### Crystals of three elements and their calculated volume per atom and formation energy

Each row is one of 13 crystals of three elements, and the columns give the volume per atom and formation energy. The numbers are calculated, using PBE+D3 as implemented in GPAW 26.7.0.

```
crystal,structure,volume per atom (Å³),formation energy (eV/atom)
LiHO,Cmcm,7.629,-1.5321
Zn5TeC2,P-62m,16.461,0.3500
Li2AlPb,P4/mmm,18.306,-0.1911
Li2GaPb,P4/mmm,18.537,-0.2884
Li2InPb,P4/mmm,20.179,-0.3374
InAgAu3,P3m1,20.386,-0.0262
Ga3As2P,Imm2,22.591,-0.3784
AlGa2As3,P3m1,23.387,-0.3951
Al2SbP,P-4m2,24.709,-0.3329
Ga2SbP,P-4m2,24.838,-0.2388
SiGeSn2,P-4m2,28.500,0.0898
Cd2PI,R3m,31.438,-0.3223
CdHgBr4,P-4m2,33.672,-0.8205
```

The formation energy spans from -1.5321 eV/atom for LiHO up to 0.3500 eV/atom for Zn5TeC2. In this table there is no clear connection between the volume per atom and the formation energy.